Using tblite 0.8.0, I obtained the longitudinal speed of sound, estimated Vickers hardness and bulk modulus of 7 crystals of 5 elements at the GFN1-xTB level. These calculated values are listed in the table.

| crystal | structure | longitudinal speed of sound (km/s) | estimated Vickers hardness (GPa) | bulk modulus (GPa) |
|---|---|---|---|---|
| Al3Ga2InAs4P2 | P1 | 4.513 | 4 | 54 |
| Al3Ga2InAs5P | Cm | 4.697 | 4 | 64 |
| Al2Ga3InAs5P | Cm | 4.439 | 4 | 57 |
| AlGa3In2As3P3 | P1 | 4.763 | 4 | 66 |
| AlGa2In2AsP4 | Cm | 5.144 | 5 | 69 |
| Ga6In2SbAsP6 | P1 | 4.993 | 5 | 69 |
| Al2Ga4SbAs2P3 | Cm | 5.076 | 5 | 64 |

The longitudinal speed of sound and the estimated Vickers hardness broadly go together in this table. A higher longitudinal speed of sound usually comes with a higher estimated Vickers hardness. In this set, the longitudinal speed of sound is highest for AlGa2In2AsP4 and lowest for Al2Ga3InAs5P, at 5.144 km/s and 4.439 km/s respectively.